## Band gap and ionisation energy in single layers

For 9 single layers, band gap and ionisation energy were calculated with LDA, using GPAW. The table gives the results. Structures come from an earlier relaxation with PBE+D3(BJ).

| crystal | band gap (eV) | ionisation energy (eV) |
|---|---|---|
| YCl3 | 4.729 | 8.43 |
| LiGaCl4 | 3.096 | 7.96 |
| PtS2 | 1.738 | 6.56 |
| MgZnI4 | 1.932 | 6.42 |
| SnPb3I8 | 2.087 | 6.23 |
| Sb2S3 | 0.640 | 6.05 |
| NbI2O | 0.651 | 5.27 |
| SbAsTe2S | 0.772 | 5.12 |
| PtTe2 | 0.685 | 4.83 |

Of all entries, YCl3 shows the largest band gap (4.729 eV) and Sb2S3 the smallest (0.640 eV). Sorting by band gap brings out a trend. A larger band gap generally means a higher ionisation energy. SnPb3I8 and PtS2 go against this. SnPb3I8 has the larger band gap (2.087 eV against 1.738 eV), yet its ionisation energy is lower: 6.23 eV against 6.56 eV.